This table holds calculated band gaps for 6 crystals of space group P6_3mc. The method was rev-vdW-DF2, and the program was VASP 6.6.1. Relaxation of the structures was done earlier, with PBEsol. Mean atomic masses come from the formulas, not from the calculations.

```
crystal  mean atomic mass (u)  band gap (eV)
ScAuGe                    105            0.0
ZnTe                       96            1.3
ZnS                        49            2.1
SiC                        20            2.3
Al3BN4                     18            3.5
AlB3N4                     14            5.0
```

The band gap is largest for AlB3N4 and smallest for ScAuGe. Here band gap runs against mean atomic mass without exception: each order is the reverse of the other.